Listed here are 6 sheets that contain sulfur with their ionisation energy, band gap and electron affinity. These are calculated values, obtained with PBEsol+D3(BJ) in PySCF, not measurements. The crystal structures were relaxed beforehand with PBE+D3(BJ), a different method from the one used for the values here.

<table>
<tr><th>crystal</th><th>form</th><th>ionisation energy (eV)</th><th>band gap (eV)</th><th>electron affinity (eV)</th></tr>
<tr><td>InS</td><td>single layer</td><td>5.72</td><td>1.97</td><td>3.750</td></tr>
<tr><td>Al2SeS</td><td>single layer</td><td>5.98</td><td>1.93</td><td>4.051</td></tr>
<tr><td>In2SeS</td><td>2 layers</td><td>5.83</td><td>1.11</td><td>4.719</td></tr>
<tr><td>SnSeS</td><td>single layer</td><td>6.19</td><td>0.87</td><td>5.314</td></tr>
<tr><td>GeSnSe2S2</td><td>single layer</td><td>5.83</td><td>0.22</td><td>5.611</td></tr>
<tr><td>SnS2</td><td>turned 180°, S over S</td><td>7.06</td><td>1.41</td><td>5.650</td></tr>
</table>

Of the crystals listed, SnS2 has the highest ionisation energy, at 7.06 eV, and InS has the lowest ionisation energy, at 5.72 eV. Broadly, the electron affinity follows the ionisation energy: a higher ionisation energy mostly goes with a larger electron affinity. One exception is Al2SeS. Its ionisation energy is higher than that of GeSnSe2S2 (5.98 eV against 5.83 eV), yet its electron affinity is smaller (4.051 eV against 5.611 eV). A mean ionisation energy of 6.36 eV is found for the 3 crystals that contain tin, against 5.84 eV for all other crystals in the table.